Point defects in crystals that contain niobium: outward shift of the neighbours and defect formation energy

Collected below are 15 point defects in crystals that contain niobium and their outward shift of the neighbours and defect formation energy, each value the result of a MACE-MPA-0 calculation in MACE.

| crystal | crystal structure | defect | mean outward shift of neighbours (Å) | defect formation energy (eV) |
|---|---|---|---|---|
| YNbO4 | P2/c | Nb vacancy, cell of 23 atoms | 0.262 | 16.203 |
| Ti3NbO8 | Pmm2 | O vacancy (site 2 of 6), cell of 23 atoms | -0.230 | 6.185 |
| BaSrNb2O6 | P4/mmm | O vacancy (site 2 of 3), cell of 29 atoms | -0.133 | 5.468 |
| K2TaNbO6 | P4mm | O vacancy (next to 2 Ta), cell of 29 atoms | 0.144 | 5.265 |
| Y2TaNbO8 | P2 | Nb-on-Y antisite (site 2 of 2), cell of 24 atoms | -0.035 | 4.819 |
| Ba2NbSnO6 | P4/mmm | O vacancy (next to 1 Nb and 1 Sn), cell of 29 atoms | -0.345 | 4.608 |
| NbMo | Cmmm | Mo vacancy, cell of 31 atoms | 0.001 | 3.320 |
| Nb2WCN2 | Amm2 | Nb vacancy (next to 2 C and 4 N), cell of 29 atoms | 0.098 | 2.607 |
| Nb4GaSe8 | F-43m | Nb vacancy, cell of 25 atoms | 0.010 | 2.507 |
| Ta2NbN3 | P-6 | Nb vacancy, cell of 35 atoms | -0.008 | 2.474 |
| Li16Nb2N8O | R-3 | Li vacancy (next to 5 Li and 4 N), cell of 26 atoms | -0.078 | 1.600 |
| TaNbGa6 | C2/m | Ga vacancy (next to 8 Ga, 3 Nb and 1 Ta), cell of 23 atoms | -0.092 | 1.050 |
| HfNb2VC4 | R3m | C vacancy (next to 3 Hf and 3 Nb), cell of 31 atoms | 0.062 | 0.692 |
| NbN | I4_1md | Nb vacancy, cell of 35 atoms | 0.074 | 0.103 |
| TiNbAl2Ru4 | P4/mmm | Ti-on-Al antisite (site 2 of 2), cell of 32 atoms | -0.020 | 0.033 |

As for defect formation energy and outward shift of the neighbours, the table gives no sign that one tracks the other. The defects are taken as neutral, with energies for atoms exchanged with the pure elements.